The following table contains 14 crystals that contain nickel. For each, the Poisson's ratio and Young's modulus were computed with SevenNet-0 in SevenNet.

```
crystal	structure	Poisson's ratio	Young's modulus (GPa)
Co2NiPt3	C2/m	0.3592	193
NiPtRu2	P3m1	0.4003	181
Co2NiPd	Pmmm	0.3576	178
Co4Ni	Immm	0.3082	168
Fe6Co2Ni3Pt	Pm	0.3628	143
Fe2CoNi3Pd2	C2/m	0.3137	135
Fe2NiRu	R-3m	0.3891	118
NiCu7Ag2Pt2	Pmmm	0.3698	113
CoNiP2	P-3m1	0.4165	106
Al4NiAgRu2	R-3m	0.3916	101
CoNiAsP	P-3m1	0.4116	89
MgCd2NiO4	P3m1	0.3960	58
NiPd2PtGe4	Pm	0.4239	57
Ni3Ag3Au2Sn4	P2/m	0.4391	29
```

Crystals with a higher Poisson's ratio tend to have a lower Young's modulus, although the relation is not strict. Not every pair follows the trend, however. NiPtRu2 has a higher Poisson's ratio than Fe2CoNi3Pd2, with 0.4003 compared with 0.3137, but its Young's modulus of 181 GPa is higher than the 135 GPa of Fe2CoNi3Pd2. With a Poisson's ratio of 0.4003, NiPtRu2 is close to MgCd2NiO4 (0.3960). Their Young's moduli, however, are clearly different: 181 GPa for NiPtRu2 and 58 GPa for MgCd2NiO4.